### Band gaps calculated for crystals that contain sulfur

Listed here are 9 crystals that contain sulfur together with their band gaps, which were obtained from HSE06 calculations in PySCF 2.15.1. Before these calculations, the structures had been relaxed with rVV10. As for the mean atomic mass, it is fixed by the formula and does not depend on the calculations.

```
crystal          mean atomic mass (u)  band gap (eV)
WMoTe2S2 (P3m1)                  99.9           0.87
WS2 (P6_3/mmc)                   82.7           1.50
WMoTe3S (P3m1)                  115.8           0.78
Ge4TeSe2S (Pm)                   76.0           1.14
Sn2SeS (Pmn2_1)                  87.1           1.17
WMoS4 (P-6m2)                    68.0           1.35
WMoTeS3 (P3m1)                   83.9           0.89
MoS2 (R3m)                       53.4           1.40
Ge2SeS (Pmn2_1)                  64.1           1.59
```

Crystals with a larger band gap tend to have a lower mean atomic mass. This does not hold for WS2 compared with WMoS4. With a larger band gap, 1.50 eV versus 1.35 eV, WS2 nonetheless has a higher mean atomic mass, 82.7 u versus 68.0 u. On average, crystals that contain tellurium (4 of them) show a band gap of 0.92 eV, and the others one of 1.40 eV.